# Computed minimum direct gap and maximum atomic spin moment for a set of crystals that contain oxygen

For 10 crystals that contain oxygen, the minimum direct gap and maximum atomic spin moment were computed with mBJ. The program used was VASP 6.6.1. The table summarises the results. The geometry of each crystal was fixed in advance by a relaxation with r2SCAN.

| crystal | minimum direct gap (eV) | max. spin moment of an atom (μB) |
|---|---|---|
| TiNiO3 (R3c) | 2.87 | 1.76 |
| ZrNiO3 (R3c) | 4.31 | 1.76 |
| HfNiO3 (R3c) | 5.04 | 1.77 |
| NiSnO3 (R3c) | 2.29 | 1.77 |
| NiCO3 (R-3c) | 5.29 | 1.82 |
| CoRh2O4 (spinel) | 2.44 | 2.74 |
| TiMnO3 (R3c) | 1.77 | 4.44 |
| MnAl2O4 (spinel) | 4.02 | 4.45 |
| TiMnO3 (R-3) | 2.22 | 4.45 |
| MnCO3 (R-3c) | 4.60 | 4.60 |

If we compare maximum atomic spin moment and minimum direct gap, no consistent pattern emerges in this set. The crystals TiNiO3 and HfNiO3 agree closely in maximum atomic spin moment (1.76 μB against 1.77 μB) but differ markedly in minimum direct gap (2.87 eV against 5.04 eV). Averaged over the 4 crystals that contain manganese, the maximum atomic spin moment comes to 4.49 μB, compared with 1.94 μB for the others.